Listed below are the formation energy, density of states near the Fermi level and mean nearest-neighbour distance of 7 crystals of space group C2/m. All values were obtained from calculations with r2SCAN in the unnamed code.

```
crystal   formation energy (eV/atom)  DOS within 0.2 eV of the Fermi level (states/eV per atom)  mean nearest-neighbour distance (Å)
MoAs2                        -0.2768                                                        0.3                                 2.54
HfW2Si6                      -0.3010                                                        0.2                                 2.62
In5Ag2                        0.0431                                                        0.4                                 3.08
Al5Cu                        -0.0212                                                        0.4                                 2.74
Hf2V2WMo                     -0.1242                                                        1.1                                 2.75
Al5Ni                        -0.1482                                                        0.4                                 2.70
ZnSnO2                       -1.1696                                                        0.1                                 2.09
```

Crystals with a larger mean nearest-neighbour distance mostly have a higher formation energy as well. This does not hold for HfW2Si6 and MoAs2. The mean nearest-neighbour distance of HfW2Si6 is larger (2.62 Å against 2.54 Å), but its formation energy is lower (-0.3010 eV/atom against -0.2768 eV/atom). Of the crystals listed, In5Ag2 has the largest mean nearest-neighbour distance, at 3.08 Å, and ZnSnO2 the smallest, at 2.09 Å.